What follows are calculated density and mean nearest-neighbour distance for 11 crystals that contain selenium. I did the calculations in UPET at the PET-OMat-S level. The mean atomic mass is not something I calculated. It follows directly from the formula.

| crystal | structure | density (g/cm³) | mean atomic mass (u) | mean nearest-neighbour distance (Å) |
|---|---|---|---|---|
| Cd3Hg2Se5 | I-4m2 | 6.2 | 113 | 2.69 |
| MgZn2Se3 | Imm2 | 4.4 | 65 | 2.50 |
| VSe | wurtzite | 4.5 | 65 | 2.49 |
| Pb4Te2SeS | Fmmm | 7.8 | 149 | 3.11 |
| Li3AgSe2 | Cmme | 3.0 | 48 | 2.41 |
| Zn4Te2SeS | Amm2 | 5.1 | 78 | 2.49 |
| Cu2ZnSnSe4 | Ama2 | 5.4 | 78 | 2.45 |
| MnCuSe2 | P3m1 | 5.1 | 69 | 2.41 |
| ZnCdSe2 | Pmc2_1 | 5.2 | 84 | 2.54 |
| K3AgSe2O8 | P-3m1 | 3.5 | 37 | 1.96 |
| K2Se | antifluorite | 2.2 | 52 | 3.36 |

As far as I can see, mean atomic mass and density tend to rise together here. K2Se and K3AgSe2O8 don't fit the trend. Although K2Se has the higher mean atomic mass (52 u versus 37 u), its density is lower: 2.2 g/cm³ against 3.5 g/cm³. I should explain why K2Se is less dense than K3AgSe2O8 when its atoms are heavier. Its volume per atom is 38.9 Å³, compared with 17.3 Å³ for K3AgSe2O8, and that outweighs the extra mass. Pb4Te2SeS comes out on top in density at 7.8 g/cm³, while K2Se sits at the bottom with 2.2 g/cm³.

I should add that these calculations say nothing about whether every one of these crystals can be made. Some are known only on paper.